## Single layers: band gap, ionisation energy and electron affinity

Calculations with revTPSS in VASP give the band gap, ionisation energy and electron affinity of the 6 single layers shown in the table. These calculations start from structures relaxed with r2SCAN.

```
crystal,band gap (eV),ionisation energy (eV),electron affinity (eV)
CaMg2Cl6,5.8,8.322,2.5
CaMg4ZnCl12,5.2,8.152,3.0
Sc4Te3Se3,0.6,5.501,4.9
Hf2SeS3,1.0,6.136,5.1
ZrSeS,0.7,6.001,5.3
FeCl3,1.0,7.401,6.4
```

The largest band gap in the table belongs to CaMg2Cl6, with 5.8 eV. The smallest belongs to Sc4Te3Se3, with 0.6 eV. Crystals with a higher ionisation energy tend to have a larger band gap as well. The 3 crystals that contain selenium have a mean band gap of 0.8 eV. The others have a mean of 4.0 eV.